Net spin moments per atom of crystals that contain tin

Using FLEUR, the net spin moments per atom of the 15 crystals that contain tin collected in this table were computed with LDA. For every crystal, the structure entering these calculations had first been relaxed with PBE+D3(BJ). The mean atomic mass is not a calculated result but follows directly from the chemical formula.

```
crystal	structure	net moment per atom (μB)	mean atomic mass (u)
VSnSe4	P2/m	0.000	80.92
VSnSe2S2	Pm	0.000	65.29
VSnS4	C2/m	0.000	49.65
VSn4SeS9	P3m1	0.068	59.55
Ti2VSnSe8	P-3m1	0.080	74.76
VSnS4	P2/m	0.089	49.65
Hf2VSnSe8	P-3m1	0.092	96.53
Zr2VSnSe8	P-3m1	0.092	81.99
VSn2S6	P-3m1	0.112	53.41
VSnS4	P-3m1	0.160	49.65
VSnSe2S2	P-3m1	0.165	65.29
VSnSeS3	P3m1	0.168	57.47
VSnSe2S2	P3m1	0.170	65.29
VSnSe4	P-3m1	0.177	80.92
VSnTe4	P3m1	0.240	113.34
```

Here the net spin moment per atom and the mean atomic mass appear to be largely unrelated. Some of these crystals exist only on paper, and calculations of this kind cannot show whether all of them can be made.